Covered here: 15 boron-doped crystals that contain carbon, each with its density of states near the Fermi level, substitution energy, change in volume per atom and distance to the site's neighbours as calculated by PBE in the unnamed plane-wave code.

\begin{tabular}{lrrrrrr}
\hline
crystal & crystal structure & defect & DOS within 0.4 eV of the Fermi level (states/eV per atom) & substitution energy (eV) & change in volume (\%) & mean distance to neighbours (Å) \\
\hline
Si8GeC7 & Pm & B-doped, cell of 32 atoms & 0.015 & 0.65 & -2.32 & 1.811 \\
VSi3C4 & P3m1 & B-doped, cell of 32 atoms & 0.277 & 1.65 & 1.36 & 1.937 \\
TaSi5C6 & P3m1 & B-doped, cell of 48 atoms & 0.207 & 1.75 & 0.92 & 1.941 \\
Si2GeC & P6\_3mc & B-doped, cell of 32 atoms & 0.154 & -1.33 & 0.64 & 2.063 \\
Ti3WC2 & Ima2 & B-doped, cell of 24 atoms & 0.679 & 0.66 & 0.97 & 2.171 \\
TiNbInC & P-6m2 & B-doped, cell of 32 atoms & 0.404 & 0.73 & 0.78 & 2.204 \\
NbMo3C2N2 & P3m1 & B-doped, cell of 32 atoms & 0.318 & 0.24 & 0.59 & 2.226 \\
Zr2Ta5C7 & R-3m & B-doped, cell of 42 atoms & 0.290 & 0.00 & 0.39 & 2.267 \\
HfWCN & P3m1 & B-doped, cell of 36 atoms & 0.403 & 1.00 & 0.60 & 2.279 \\
ZrTi2C3 & P-3m1 & B-doped, cell of 24 atoms & 0.195 & 1.14 & 0.91 & 2.296 \\
HfTa3C4 & R-3m & B-doped, +3\% biaxial strain in the (111) plane, cell of 32 atoms & 0.312 & 0.15 & 0.35 & 2.300 \\
HfTaC2 & R-3m & B-doped, cell of 28 atoms & 0.272 & 0.48 & 0.65 & 2.303 \\
Hf2CN & C2/m & B-doped, cell of 32 atoms & 0.222 & 0.84 & 0.69 & 2.319 \\
Zr4HfC2N3 & Cm & B-doped, cell of 30 atoms & 0.254 & 0.90 & 0.75 & 2.334 \\
Zr3CN2 & C2/m & B-doped, cell of 24 atoms & 0.279 & 0.87 & 0.96 & 2.336 \\
\hline
\end{tabular}

Among all entries, B-doped TaSi5C6 shows the highest substitution energy (1.75 eV) and B-doped Si2GeC the lowest (−1.33 eV). As a rule, though not always, the entries with a larger change in volume per atom also show a higher substitution energy. B-doped Si2GeC and B-doped Si8GeC7 run against this tendency: B-doped Si2GeC has the larger change in volume per atom of the two (0.64 % against −2.32 %), yet its substitution energy is lower (−1.33 eV against 0.65 eV). Similar change in volume per atom need not mean similar substitution energy: B-doped Si2GeC (0.64 %, −1.33 eV) and B-doped HfTaC2 (0.65 %, 0.48 eV) show this. Neutral defects only, with energies for atoms exchanged with the pure elements.